# Density and mean nearest-neighbour distance computed for a set of crystals of space group Pmmm that contain ruthenium

Below are the density and mean nearest-neighbour distance of 15 crystals of space group Pmmm that contain ruthenium. They were calculated with SIESTA 5.4.2, using LDA. The column for mean atomic mass was derived from the chemical formula, not calculated.

| crystal | density (g/cm³) | mean atomic mass (u) | mean nearest-neighbour distance (Å) |
|---|---|---|---|
| TaCoIrRu | 16.64 | 133.29 | 2.65 |
| TaRu2W | 15.92 | 141.73 | 2.71 |
| Ru3W | 14.67 | 121.76 | 2.66 |
| NiPdPtRu | 14.63 | 115.32 | 2.64 |
| TaCoRhRu | 14.00 | 110.97 | 2.64 |
| TaCoAgRu | 13.52 | 112.21 | 2.62 |
| TaCoNiRu | 13.45 | 99.91 | 2.58 |
| TaAlCoRu | 11.46 | 91.98 | 2.57 |
| Hf2TiRuN4 | 11.27 | 70.24 | 2.16 |
| Al3RhRu2 | 8.27 | 64.33 | 2.56 |
| Ru3WO8 | 8.20 | 51.25 | 1.94 |
| Al3CoRu2 | 7.65 | 57.00 | 2.50 |
| Al3NiRu2 | 7.59 | 56.96 | 2.50 |
| TiAl3Ru2 | 6.64 | 55.16 | 2.54 |
| Co3RuSi8 | 5.39 | 41.88 | 2.30 |

Of all entries, the mean nearest-neighbour distance of TaRu2W was largest (2.71 Å), and that of Ru3WO8 was smallest (1.94 Å). As a tendency, the mean atomic mass was higher for crystals with a larger mean nearest-neighbour distance. One exception was TiAl3Ru2: its mean nearest-neighbour distance was larger than that of Hf2TiRuN4 (2.54 Å against 2.16 Å), yet its mean atomic mass was lower (55.16 u against 70.24 u).